## Density and volume per atom of crystals of space group I4_1/amd

What follows are calculated density and volume per atom for 11 crystals of space group I4_1/amd. I did the calculations in MACE at the MACE-MPA-0+D3(BJ) level. The column with the mean atomic mass is taken from the formula, not from the calculations.

| crystal | density (g/cm³) | volume per atom (Å³) | mean atomic mass (u) |
|---|---|---|---|
| YAsO4 | 4.7 | 13.5 | 38.0 |
| KScO2 | 3.5 | 13.9 | 29.0 |
| ZrHfO4 | 8.4 | 11.0 | 55.6 |
| YAlN2 | 5.1 | 11.7 | 36.0 |
| NaScO2 | 3.7 | 11.3 | 25.0 |
| ScInN2 | 6.5 | 11.9 | 46.9 |
| SnO2 | 6.0 | 13.8 | 50.2 |
| ScAlN2 | 4.2 | 9.8 | 25.0 |
| LiScO2 | 3.4 | 10.1 | 21.0 |
| AuBr | 8.0 | 28.6 | 138.4 |
| BaCu2O2 | 6.0 | 16.3 | 59.3 |

As far as I can see, volume per atom and mean atomic mass tend to rise together here. KScO2 and ZrHfO4 don't fit the trend. Although KScO2 has the larger volume per atom (13.9 Å³ versus 11.0 Å³), its mean atomic mass is lower: 29.0 u against 55.6 u. The series LiScO2 10.1 Å³, NaScO2 11.3 Å³, KScO2 13.9 Å³ shows the volume per atom growing steadily as the element moves down the group.